## Comparing net spin moment per atom and formation energy across crystals that contain manganese

For 7 crystals that contain manganese, the net spin moment per atom and formation energy were calculated with PBE+U. The calculations were done in VASP. The table shows the results. The mean atomic mass is not a calculated result. It follows directly from the chemical formula.

\begin{tabular}{lrrrr}
\hline
crystal & structure & mean atomic mass (u) & net moment per atom (μB) & formation energy (eV/atom) \\
\hline
LiMn5O7F & R3m & 29.5 & 1.500 & -2.147 \\
MnCdSi2O6 & C2/c & 32.0 & 0.500 & -2.642 \\
Y3MnO6 & Cmc2\_1 & 41.8 & 0.400 & -3.461 \\
Sr5Mn2CrO10 & I4/mmm & 42.2 & 0.161 & -2.583 \\
NaTaMnO4 & P4\_122 & 46.1 & 0.000 & -2.741 \\
Cs2Mn2In2O7 & P-31m & 55.2 & 0.615 & -1.787 \\
VMnBi2O6 & C2/c & 62.0 & 0.600 & -1.945 \\
\hline
\end{tabular}

The columns for formation energy and net spin moment per atom show a trend. The net spin moment per atom mostly increases as the formation energy increases. The trend does not hold for Sr5Mn2CrO10 and MnCdSi2O6. Sr5Mn2CrO10 has a formation energy of -2.583 eV/atom, while MnCdSi2O6 has -2.642 eV/atom. However, Sr5Mn2CrO10 has a net spin moment per atom of 0.161 μB, which is smaller than the 0.500 μB of MnCdSi2O6. Of all crystals in the table, LiMn5O7F has the largest net spin moment per atom, at 1.500 μB. NaTaMnO4 has the smallest net spin moment per atom, at 0.000 μB.